This table covers 9 crystals that contain sulfur. It gives their mean nearest-neighbour distance and band gap, calculated with vdW-DF-cx. The program was Quantum ESPRESSO.

| crystal | structure | mean nearest-neighbour distance (Å) | band gap (eV) |
|---|---|---|---|
| WSeS | R3m | 2.452 | 0.90 |
| GaS | rock salt | 2.601 | 0.00 |
| NbNiS4 | P-6m2 | 2.359 | 0.00 |
| WS2 | P6_3/mmc | 2.409 | 0.95 |
| TiMo3S8 | P-6m2 | 2.404 | 0.00 |
| GaS | R-3m | 2.341 | 1.49 |
| CuBiSCl2 | Cmcm | 2.546 | 0.66 |
| CdS | P6_3mc | 2.529 | 1.02 |
| MoS2 | P6_3/mmc | 2.400 | 0.84 |

The mean nearest-neighbour distance does not predict the band gap here. No clear tendency is visible. The mean nearest-neighbour distance ranges from 2.341 Å for GaS (R-3m) to 2.601 Å for GaS (rock salt).